### Table of outward shift of the neighbours and defect formation energy for oxygen vacancies

Using VASP 6.6.1 at the r2SCAN level, the outward shift of the neighbours and defect formation energy were obtained for 17 oxygen vacancies. They are listed below.

```
crystal	crystal structure	defect	mean outward shift of neighbours (Å)	defect formation energy (eV)
LaYO3	P3m1	O vacancy (12-fold site), cell of 29 atoms	0.03	6.76
Mg5ZnO6	P-6m2	O vacancy (site 4 of 4), cell of 35 atoms	-0.08	5.08
Al3InO6	R3	O vacancy (4-fold site), cell of 39 atoms	-0.05	5.23
Al2O3	R-3c	O vacancy, cell of 39 atoms	-0.04	1.94
ZnCd5O6	P-3m1	O vacancy (site 3 of 3), cell of 35 atoms	0.02	3.58
SiO2	rutile	O vacancy, cell of 23 atoms	-0.05	2.60
Zn2SnO4	spinel	O vacancy, cell of 27 atoms	0.05	3.01
Li3BiO4	P2/c	O vacancy (5-fold site), cell of 31 atoms	0.11	2.43
Mg4ZnO5	C2/m	O vacancy (next to 5 Mg and 1 Zn), cell of 29 atoms	-0.02	6.67
ReW2O9	Cmmm	O vacancy (site 4 of 4), cell of 23 atoms	0.08	4.42
InAuO2	R-3m	O vacancy, cell of 27 atoms	-0.27	2.76
Bi13O20	I23	O vacancy (3-fold site), cell of 32 atoms	0.22	0.63
MgZn5O6	C222	O vacancy (next to 4 Zn), cell of 23 atoms	-0.18	4.24
Ba3HfNb2O9	P4/mmm	O vacancy (site 4 of 4), cell of 29 atoms	0.03	7.11
Na2MoO4	spinel	O vacancy, cell of 27 atoms	0.33	5.34
B2O3	P3_121	O vacancy (site 2 of 2), cell of 44 atoms	-0.29	1.77
Zr3TiO8	I-42m	O vacancy (4-fold site), cell of 23 atoms	-0.14	6.00
```

The O vacancy in Na2MoO4 has the largest outward shift of the neighbours in the table (0.33 Å) and the O vacancy in B2O3 the smallest (−0.29 Å). The defect formation energy does not follow the outward shift of the neighbours in any evident way in these data.